# The defect formation energy and density of states near the Fermi level of point defects in crystals that contain aluminium

This table gives 8 point defects in crystals that contain aluminium and their defect formation energy and density of states near the Fermi level. All values come from PBEsol calculations run in VASP.

\begin{tabular}{lrrrr}
\hline
crystal & crystal structure & defect & defect formation energy (eV) & DOS within 0.4 eV of the Fermi level (states/eV per atom) \\
\hline
Al2Ru & P4/mmm & Ru interstitial, cell of 25 atoms & -0.8 & 0.41 \\
TiNbAl6 & Cmmm & Ti vacancy, cell of 31 atoms & 2.5 & 0.32 \\
Al2CS & R-3m & S-on-Al antisite, cell of 28 atoms & 3.3 & 0.09 \\
Ti2TaAl5 & P4/mmm & Al-on-Ta antisite, cell of 32 atoms & 0.0 & 0.52 \\
ZrAl3 & I4/mmm & Al vacancy (site 1 of 3), cell of 39 atoms & 2.1 & 0.33 \\
Al5Co2Cu2Pt & P4mm & Al vacancy (site 1 of 5), cell of 39 atoms & 2.2 & 0.43 \\
Zr2HfAlC4 & Pmmm & Zr-on-Hf antisite, cell of 32 atoms & 0.2 & 0.37 \\
Ta3AlC2 & P6\_3/mmc & C-on-Al antisite, cell of 48 atoms & 5.0 & 0.25 \\
\hline
\end{tabular}

The C-on-Al antisite in Ta3AlC2 has the highest defect formation energy in the table (5.0 eV). The lowest belongs to the Ru interstitial in Al2Ru (-0.8 eV). The defect formation energy and the density of states near the Fermi level tend to move in opposite directions. A higher defect formation energy usually goes with a lower density of states near the Fermi level. Compare the Al vacancy in Al5Co2Cu2Pt and the Zr-on-Hf antisite in Zr2HfAlC4. The defect formation energy is 2.2 eV for the Al vacancy in Al5Co2Cu2Pt and 0.2 eV for the Zr-on-Hf antisite in Zr2HfAlC4. The density of states near the Fermi level is 0.43 states/eV per atom for the Al vacancy in Al5Co2Cu2Pt and 0.37 states/eV per atom for the Zr-on-Hf antisite in Zr2HfAlC4. So the Al vacancy in Al5Co2Cu2Pt has the higher defect formation energy but the higher density of states near the Fermi level.

The defects are neutral. Their energies are for atoms exchanged with the pure elements.